Formation energy and volume per atom across a set of crystals of space group I4/mcm

For 13 crystals of space group I4/mcm, we calculated the formation energy and volume per atom with PBE, running VASP. Here is what came out. We did not calculate the mean atomic mass. It is simply worked out from the formula.

```
crystal      mean atomic mass (u)  formation energy (eV/atom)  volume per atom (Å³)
BaHfS3                       82.4                      -1.854                 24.69
LiFePb4                     148.6                       0.108                 24.65
Tm5Ni2Sb                    135.5                      -0.558                 23.31
Tm5Co2Sb                    135.5                      -0.447                 23.29
Cd5Ge3H                      86.8                       0.233                 20.61
Hf4Nb5Fe4Sn                 108.6                      -0.103                 17.37
LaCr2Cu4                     71.0                       0.183                 16.83
Ti5Si3                       40.4                      -0.721                 15.43
YCr9Si4                      47.8                      -0.210                 13.40
YGa4Ni9                      64.0                      -0.404                 13.20
ErNi9Ge4                     70.4                      -0.377                 13.08
HoNi9Si4                     57.5                      -0.581                 12.25
Mn3SiC                       41.0                      -0.245                 10.61
```

On the whole, the mean atomic mass follows the volume per atom upward, although some crystals may not fit the trend. BaHfS3 and Tm5Co2Sb go against this. The volume per atom of BaHfS3 is larger (24.69 Å³ versus 23.29 Å³), but its mean atomic mass, 82.4 u, is lower than the 135.5 u of Tm5Co2Sb. BaHfS3 and LiFePb4 have almost the same volume per atom (24.69 Å³ and 24.65 Å³), but their mean atomic mass differs clearly, 82.4 u against 148.6 u. Averaged over the 4 crystals that contain silicon, the volume per atom is 12.92 Å³. The other crystals average 19.67 Å³.